**Calculated maximum atomic spin moment and gap between filled and empty levels for point defects in crystals that contain oxygen**

We look at 12 point defects in crystals that contain oxygen. Their maximum atomic spin moment and gap between filled and empty levels were calculated with HSE06. The code was VASP.

```
crystal    crystal structure                       defect  max. spin moment of an atom (μB)  gap between filled and empty levels (eV)
SiO2                   I-42d                     12.5% Bi                              0.17                                     1.630
Ba2LaTaO6                R-3    N-doped, cell of 30 atoms                              0.55                                     2.031
InAgO2                  R-3m   Hg-doped, cell of 28 atoms                              0.07                                     0.000
TaBiO4                   P-1   Hf-doped, cell of 24 atoms                              0.22                                     0.849
Ta2O5                   Pmmn                     12.5% Mn                              2.86                                     2.070
Sc6TeO12                 R-3   Pb-doped, cell of 38 atoms                              0.33                                     0.980
SnO2                    Pbcn                       25% Mn                              2.97                                     3.183
GeO2                  P3_121                     16.7% Ni                              2.11                                     1.246
HfO2                P4_2/nmc                        25% V                              0.96                                     2.666
LuVO4               I4_1/amd                      12.5% P                              0.35                                     1.532
ZnSiO3                   R3m                      16.7% N                              0.58                                     1.638
Y2CN2O2             P6_3/mmc  C vacancy, cell of 41 atoms                              0.53                                     2.338
```

The largest maximum atomic spin moment in the table belongs to SnO2 with 25% Mn. The smallest belongs to Hg-doped InAgO2. There is a tendency here. A larger gap between filled and empty levels mostly means a larger maximum atomic spin moment. The C vacancy in Y2CN2O2 and GeO2 with 16.7% Ni are one exception. The gap between filled and empty levels of the C vacancy in Y2CN2O2 is larger (2.338 eV against 1.246 eV). But its maximum atomic spin moment is smaller (0.53 μB against 2.11 μB). Compare also SiO2 with 12.5% Bi with Pb-doped Sc6TeO12. The gap between filled and empty levels is larger for SiO2 with 12.5% Bi (1.630 eV) than for Pb-doped Sc6TeO12 (0.980 eV). The maximum atomic spin moment of SiO2 with 12.5% Bi (0.17 μB) is nevertheless smaller than that of Pb-doped Sc6TeO12 (0.33 μB). Compare N-doped Ba2LaTaO6 and Ta2O5 with 12.5% Mn. The gap between filled and empty levels is almost equal (2.031 eV, 2.070 eV). The maximum atomic spin moment is not (0.55 μB, 2.86 μB).